Crystals of two elements, calculated formation energy and minimum direct gap

The table lists formation energy and minimum direct gap for 10 crystals of two elements, calculated with AM05 in Quantum ESPRESSO 7.5.

```
crystal,structure,formation energy (eV/atom),minimum direct gap (eV)
SrO,rock salt,-2.7045,3.336
SrO,P6_3/mmc,-2.6494,2.750
CaS,rock salt,-2.1106,3.068
YN,P6_3/mmc,-1.6371,0.883
LaN,P6_3/mmc,-1.2518,0.254
Si3N4,P6_3/m,-1.1492,4.370
Si3N4,I-43d,-1.0593,4.115
KN3,R-3m,-0.1686,4.613
LiN3,R-3m,-0.1344,4.246
RuSi,zinc blende,0.3939,0.474
```

Formation energy is highest for RuSi (0.3939 eV/atom) and lowest for SrO (rock salt) (-2.7045 eV/atom). Sorting by formation energy gives no clear trend in minimum direct gap. Formation energy averages -0.6049 eV/atom over the 3 crystals that contain silicon and -1.5223 eV/atom over the remaining ones.